## Formation energy, mean nearest-neighbour distance and band gap of crystals of space group P1 that contain selenium

We calculated the formation energy, mean nearest-neighbour distance and band gap of 7 crystals of space group P1 that contain selenium with PBEsol, using the unnamed plane-wave code, and collect the values below.

| crystal | formation energy (eV/atom) | mean nearest-neighbour distance (Å) | band gap (eV) |
|---|---|---|---|
| Ge2Se3S | −0.25 | 2.312 | 1.528 |
| Cd2Cu4Si2Te7Se | −0.08 | 2.512 | 0.000 |
| GaAg2BTe3Se | −0.06 | 2.340 | 0.690 |
| HfTi3Se8 | −1.04 | 2.523 | 0.000 |
| Sc2GeTe2Se2 | −0.96 | 2.703 | 0.000 |
| InCuSeS | −0.43 | 2.355 | 0.000 |
| Zn3Hg3Se2S4 | −0.47 | 2.395 | 0.180 |

The formation energy is highest for GaAg2BTe3Se at −0.06 eV/atom and lowest for HfTi3Se8 at −1.04 eV/atom. Crystals with a higher formation energy mostly have a smaller mean nearest-neighbour distance. An exception appears between Cd2Cu4Si2Te7Se (formation energy −0.08 eV/atom, mean nearest-neighbour distance 2.512 Å) and InCuSeS (formation energy −0.43 eV/atom, mean nearest-neighbour distance 2.355 Å). The formation energy is higher for Cd2Cu4Si2Te7Se, but its mean nearest-neighbour distance is larger.